## Table of Debye temperature and elastic constant C13 for crystals that contain antimony

The Debye temperature and elastic constant C13 in this table come from CHGNet 0.3.0 calculations in the chgnet package and cover 11 crystals that contain antimony.

```
crystal    structure  elastic Debye temperature (K)  C13 (GPa)
Ba2BiSbO6     P4/mmm                            295         82
BaCd2Sb2       P-3m1                             35         16
Hf2AgSbO6         R3                            268         62
Li2TaSbO6        R-3                            515         93
GaSb        wurtzite                            121         20
NaSbO3           R-3                            321         29
FeSbO3           R3c                            285         35
InAlSb2         P3m1                             76         29
GaAlSb2        P-4m2                            119         40
PbSbNO2       P4/mmm                            359        115
Fe3SbO7          R3m                            321         78
```

Where the elastic constant C13 is higher, the Debye temperature is usually higher too. One exception is Hf2AgSbO6: its elastic constant C13 is higher than that of NaSbO3 (62 GPa against 29 GPa), yet its Debye temperature is lower (268 K against 321 K). Mean elastic constant C13: 71 GPa for the 7 crystals that contain oxygen, 26 GPa for all others.